## Crystals of four elements compared by Poisson's ratio, Young's modulus, elastic constant C13 and elastic constant C11

Each row gives the calculated Poisson's ratio, Young's modulus, elastic constant C13 and elastic constant C11 of one of 11 crystals of four elements (PET-MAD-S 1.6, UPET).

\begin{tabular}{lrrrr}
\hline
crystal & Poisson's ratio & Young's modulus (GPa) & C13 (GPa) & C11 (GPa) \\
\hline
Ca3Ag3SbP2 (P-62m) & 0.2553 & 90 & 36 & 108.12 \\
Ga2InSb2As (I-4m2) & 0.2657 & 70 & 37 & 91.54 \\
CaSnNCl (R3m) & 0.2935 & 38 & 8 & 89.74 \\
Zn5HgTe5S (P3m1) & 0.3010 & 57 & 29 & 76.34 \\
CuPbPF (P4/mmm) & 0.3039 & 75 & 33 & 73.07 \\
TiTaNb2N4 (R3m) & 0.3166 & 272 & 206 & 360.46 \\
In3AsPN (P3m1) & 0.3191 & 81 & 47 & 118.64 \\
HfCdMoO6 (P312) & 0.3377 & 123 & 73 & 270.67 \\
AlGaAg2O4 (P-3m1) & 0.3463 & 144 & 67 & 273.49 \\
Rb2KAu3Sb2 (R-3m) & 0.3686 & 17 & 15 & 32.53 \\
CdAg2SiS4 (I-42m) & 0.3716 & 46 & 51 & 73.26 \\
\hline
\end{tabular}

Where the elastic constant C13 is higher, the Young's modulus tends to be higher too. The trend fails for CdAg2SiS4 against Ca3Ag3SbP2. With the higher elastic constant C13 (51 GPa against 36 GPa), CdAg2SiS4 has the lower Young's modulus (46 GPa against 90 GPa). The elastic constant C13 ranges from 8 GPa for CaSnNCl to 206 GPa for TiTaNb2N4.